**Calculated density of states near the Fermi level and work function of films with (001) faces**

For 11 films with (001) faces, we collect here the density of states near the Fermi level and work function as calculated with rev-vdW-DF2 using CP2K 2026.2. Before these calculations, all structures were relaxed with PBEsol.

```
crystal        crystal structure                    film  DOS within 0.2 eV of the Fermi level (states/eV per atom)  work function (eV)
HfTa2C3(001)                Cmcm                   4.5 Å                                                        0.3               3.415
Ti2N(001)               I4_1/amd                   4.4 Å                                                        0.6               3.514
Ti2Si3Ge(001)               P2/c                   8.6 Å                                                        0.7               4.089
TiSi(001)                   Pnma                   7.4 Å                                                        1.0               4.232
PtBi2(001)                  Pa-3                  13.4 Å                                                        0.4               4.258
TiVC2(001)                     –  8 Å, Ti at the surface                                                        0.4               4.292
YP(001)                rock salt                  11.2 Å                                                        0.1               4.346
Ta2NbSi6(001)               C222                  13.1 Å                                                        0.7               4.540
VWC2(001)                      –   8 Å, W at the surface                                                        0.5               4.637
AlCo(001)                  P2_13                  13.6 Å                                                        1.0               4.693
PtSi(001)                   Pnma                   8.9 Å                                                        0.4               4.902
```

Within this table, the density of states near the Fermi level and the work function show no clear relation to each other. Of all entries, PtSi(001) shows the largest work function, 4.902 eV, and HfTa2C3(001) the smallest, 3.415 eV.